Listed below are 7 crystals of three elements with their transverse speed of sound, Young's modulus and isotopically pure lattice thermal conductivity at 300 K. All values were calculated with PET-OMAD-S in UPET 0.3.1.

| crystal | transverse speed of sound (km/s) | Young's modulus (GPa) | lattice thermal conductivity at 300 K, single isotopes (W/(m K)) |
|---|---|---|---|
| RbLuTe2 (R-3m) | 1.577 | 38.5 | 1.6 |
| RbLuSe2 (R-3m) | 2.034 | 61.4 | 3.0 |
| In4Sb3P (P-43m) | 1.886 | 52.0 | 7.8 |
| AlIn2As3 (P3m1) | 2.325 | 70.6 | 13.7 |
| Al2PN (Pmn2_1) | 4.386 | 141.0 | 29.7 |
| Al2GaSb3 (P3m1) | 2.437 | 69.9 | 33.2 |
| Be2TeS (P-4m2) | 3.465 | 120.5 | 66.9 |

A tendency can be seen for the transverse speed of sound to be higher where the isotopically pure lattice thermal conductivity at 300 K is higher. Against this tendency, In4Sb3P has a higher isotopically pure lattice thermal conductivity at 300 K than RbLuSe2 (7.8 W/(m K) against 3.0 W/(m K)) and still a lower transverse speed of sound (1.886 km/s against 2.034 km/s). The isotopically pure lattice thermal conductivity at 300 K is highest for Be2TeS (66.9 W/(m K)) and lowest for RbLuTe2 (1.6 W/(m K)).